# Density of states near the Fermi level and maximum atomic spin moment for a set of point defects in crystals that contain sulfur

The table lists the density of states near the Fermi level and maximum atomic spin moment of 9 point defects in crystals that contain sulfur, calculated with PBE in CP2K. Atomic positions and cell parameters were taken from earlier relaxations with PBE+D3(BJ).

```
crystal,crystal structure,defect,DOS within 0.4 eV of the Fermi level (states/eV per atom),max. spin moment of an atom (μB)
VWSe2S2,P3m1,"Se-on-S antisite (next to 3 V), cell of 24 atoms",0.3,1.04
VWS4,P-6m2,"H interstitial, cell of 25 atoms",0.3,0.27
NbMoS4,P-6m2,"V-doped, cell of 24 atoms",0.4,0.00
VReS4,P-6m2,25% Sb,0.4,0.63
NbVW2S8,Pmm2,"V-on-W antisite (site 2 of 2), cell of 24 atoms",0.4,1.05
TaMoTe2S2,P-6m2,"V-doped, cell of 24 atoms",0.5,1.43
TaMoSe2S2,P-6m2,"Fe-doped, cell of 24 atoms",0.5,0.00
TiWTe2S2,P-6m2,"S-on-W antisite, cell of 24 atoms",0.5,0.47
NbSbS4,P-6m2,"Ti-doped, cell of 24 atoms",0.5,0.47
```

For the Se-on-S antisite in VWSe2S2 and the V-on-W antisite in NbVW2S8, the maximum atomic spin moment differs only slightly (1.04 μB against 1.05 μB), whereas the density of states near the Fermi level differs considerably (0.3 states/eV per atom against 0.4 states/eV per atom). Within this table, the density of states near the Fermi level cannot be inferred from the maximum atomic spin moment. The two show no clear trend.